## Calculated change in volume per atom and distance to the site's neighbours of point defects in crystals that contain tellurium

The table below lists the change in volume per atom and distance to the site's neighbours of 13 point defects in crystals that contain tellurium, all calculated with r2SCAN+D3(BJ) in VASP 6.6.1.

| crystal | crystal structure | defect | change in volume (%) | mean distance to neighbours (Å) |
|---|---|---|---|---|
| HfTaTe4 | P-3m1 | Bi-doped, cell of 24 atoms | 2.9 | 3.003 |
| TiSnTe2S2 | P3m1 | Sb-doped, cell of 24 atoms | 0.2 | 2.711 |
| TiTe2 | CdI2 type | Al-doped, cell of 27 atoms | 0.9 | 2.763 |
| W4TeSe6S | P3m1 | I-doped, cell of 48 atoms | −0.3 | 2.761 |
| Ga2Tl2TeSe3 | R3m | 16.7% Sb | 0.3 | 2.607 |
| Sb2Te3 | R-3m | I-doped, cell of 35 atoms | 0.5 | 3.252 |
| TaWTe2Se2 | P3m1 | P-doped, cell of 24 atoms | −1.5 | 2.436 |
| Mo2TeSe2S | P3m1 | Sb-doped, cell of 36 atoms | −0.3 | 2.762 |
| Hf4TeSe7 | P3m1 | 14.3% Cl | −2.2 | 2.646 |
| HfTeS | P3m1 | I-doped, cell of 27 atoms | 3.6 | 2.956 |
| BiSb3Te3Se3 | R3m | P-doped, cell of 30 atoms | −2.0 | 2.617 |
| W4TeSe7 | Pm | 12.5% Bi | 4.9 | 2.849 |
| Ga3InTe4 | P3m1 | 16.7% Si | −0.2 | 2.567 |

The distance to the site's neighbours spans from 2.436 Å for P-doped TaWTe2Se2 up to 3.252 Å for I-doped Sb2Te3. In most cases, a crystal with a larger change in volume per atom also has a larger distance to the site's neighbours. Against this trend, Ga2Tl2TeSe3 with 16.7% Sb has a larger change in volume per atom than I-doped W4TeSe6S (0.3 % and −0.3 %), but a distance to the site's neighbours that is smaller, 2.607 Å as opposed to 2.761 Å.